Calculated Poisson's ratio, volume per atom and transverse speed of sound for 8 crystals of three elements are tabulated here. Method: PET-OMat-S, program: UPET.

| crystal | structure | Poisson's ratio | volume per atom (Å³) | transverse speed of sound (km/s) |
|---|---|---|---|---|
| Al7As5P2 | R3m | 0.26 | 22.746 | 3.6 |
| Ag3AuCl4 | I4/mmm | 0.43 | 22.232 | 0.9 |
| LaCuPt4 | Cmmm | 0.33 | 18.332 | 2.0 |
| Al2CuAg2 | R3m | 0.34 | 15.966 | 2.2 |
| Al3RhIr2 | P4/mmm | 0.30 | 13.627 | 3.0 |
| YCo6Ge6 | P6/mmm | 0.27 | 13.593 | 3.2 |
| Zr3HfN4 | Cmmm | 0.27 | 12.019 | 3.9 |
| NdAlO3 | R-3c | 0.24 | 10.861 | 4.2 |

The Poisson's ratio spans 0.24 (NdAlO3) to 0.43 (Ag3AuCl4). Crystals with a higher transverse speed of sound mostly have a lower Poisson's ratio. Not every pair follows this. For Al2CuAg2 the transverse speed of sound is 2.2 km/s, for LaCuPt4 it is 2.0 km/s, yet the Poisson's ratio of Al2CuAg2, at 0.34, is higher than the 0.33 of LaCuPt4.